# Lattice parameter a, density and formation energy of crystals of space group I4mm that contain nitrogen

The table below lists lattice parameter a, density and formation energy for 12 crystals of space group I4mm that contain nitrogen, calculated with PET-MAD-S 1.6 in UPET.

```
crystal      a (Å)  density (g/cm³)  formation energy (eV/atom)
Sc4Al2GaN7  3.0976             4.64                     -1.6422
YSc2Al2N5   3.1348             4.48                     -1.6276
Sc4Al2InN7  3.1355             4.94                     -1.5690
Sc3AlInN5   3.1563             5.20                     -1.5291
YSc2Ga2N5   3.1734             5.56                     -1.2506
YSc4Al2N7   3.1771             4.47                     -1.8046
LaSc4Al2N7  3.1773             4.77                     -1.6738
ScGaInN3    3.1896             6.71                     -0.7247
Zr3Hf4C3N4  3.2571            10.48                     -1.6347
YSc2In2N5   3.2952             6.31                     -1.2252
YScInN3     3.3331             6.21                     -1.3520
Zr3HfIn4N8  4.5640             8.56                     -0.8946
```

The largest lattice parameter a in the table belongs to Zr3HfIn4N8 (4.5640 Å), the smallest to Sc4Al2GaN7 (3.0976 Å). There is a positive tendency between lattice parameter a and density. Where the lattice parameter a is larger, the density is mostly higher too. Compare YSc4Al2N7 with Sc4Al2InN7: lattice parameter a 3.1771 Å against 3.1355 Å, so YSc4Al2N7 has the larger lattice parameter a. Its density, 4.47 g/cm³, is still lower than the 4.94 g/cm³ of Sc4Al2InN7.